Calculations with r2SCAN in the unnamed plane-wave code were made for 6 point defects in crystals that contain zirconium, and the distance to the site's neighbours, gap between filled and empty levels, substitution energy and change in volume per atom obtained from them are listed below.

```
crystal    crystal structure                      defect  mean distance to neighbours (Å)  gap between filled and empty levels (eV)  substitution energy (eV)  change in volume (%)
Li2ZrTeO6                 R3  Cu-doped, cell of 40 atoms                            1.969                                       1.3                       3.5                  0.85
ZrHf3O8                P-42m   Y-doped, cell of 48 atoms                            2.239                                       0.0                       2.6                  0.96
ZrO2                  P2_1/c  Ca-doped, cell of 24 atoms                            2.339                                       0.7                       6.9                  2.18
LiZrAlPd               F-43m  Na-doped, cell of 32 atoms                            2.808                                       0.9                       1.5                  1.18
ScZrAgSe4               Imma  Te-doped, cell of 56 atoms                            2.845                                       0.5                       0.9                  0.67
Ce2ZrS6                P-3m1  La-doped, cell of 36 atoms                            2.948                                       0.0                       0.2                  0.77
```

The largest change in volume per atom in the table was that of Ca-doped ZrO2, 2.18 %, and the smallest was that of Te-doped ScZrAgSe4, 0.67 %. Crystals with a higher substitution energy tended to have a larger change in volume per atom as well. One exception was Cu-doped Li2ZrTeO6: its substitution energy was higher than that of Na-doped LiZrAlPd (3.5 eV against 1.5 eV), yet its change in volume per atom, 0.85 %, was smaller than the 1.18 % of Na-doped LiZrAlPd.

The defect energies referred to neutral defects and to atoms exchanged with the pure elements.